This table collects the density of states near the Fermi level and substitution energy of 19 arsenic-doped crystals. Each value was calculated in Quantum ESPRESSO 7.5 with PBEsol.

| crystal | crystal structure | defect | DOS within 0.4 eV of the Fermi level (states/eV per atom) | substitution energy (eV) |
|---|---|---|---|---|
| Ge4Sn | R3m | As-doped, cell of 30 atoms | 0.1 | 0.281 |
| MoN | P6_3/mmc | As-doped, cell of 32 atoms | 0.4 | 4.302 |
| Cu2GeS3 | Imm2 | As-doped, cell of 30 atoms | 0.2 | 1.333 |
| GeSb2Te4 | R-3m | As-doped, cell of 28 atoms | 0.4 | 0.037 |
| Pt2Si | I4/mmm | As-doped, cell of 24 atoms | 0.3 | 2.108 |
| Pd6SiGe2 | P-6 | As-doped, cell of 27 atoms | 0.2 | 0.486 |
| CoNi2Si6 | P-3m1 | As-doped, cell of 36 atoms | 0.2 | 1.159 |
| YSb | rock salt | As-doped, cell of 32 atoms | 0.2 | -0.555 |
| NiPdSi | Amm2 | As-doped, cell of 27 atoms | 0.2 | 1.139 |
| LaSn3 | Cu3Au type | As-doped, cell of 32 atoms | 0.6 | 0.010 |
| Si7Ge | R3 | As-doped, cell of 32 atoms | 0.2 | 0.109 |
| Cu3Ge | P-6m2 | As-doped, cell of 36 atoms | 0.3 | 0.235 |
| Y4TaN5 | I4 | As-doped, cell of 40 atoms | 0.2 | 3.559 |
| Ta4N5 | I4/m | As-doped, cell of 36 atoms | 0.3 | 4.969 |
| ZrN | rock salt | As-doped, cell of 32 atoms | 0.3 | 4.938 |
| CaZn2Sb2 | P-3m1 | As-doped, cell of 30 atoms | 0.1 | -0.416 |
| PdS | NiAs type | As-doped, +2% biaxial strain in the (0001) plane, cell of 36 atoms | 0.6 | -0.130 |
| Ga4SiPb | R3m | As-doped, cell of 24 atoms | 0.4 | -0.388 |
| Ti3C2F | P-4m2 | As-doped, cell of 24 atoms | 0.7 | 0.447 |

The substitution energy ranges from -0.555 eV for As-doped YSb to 4.969 eV for As-doped Ta4N5. Knowing the density of states near the Fermi level of a crystal in this table gives no clear indication of its substitution energy.

All defects are treated as neutral, with energies given for atoms exchanged with the pure elements.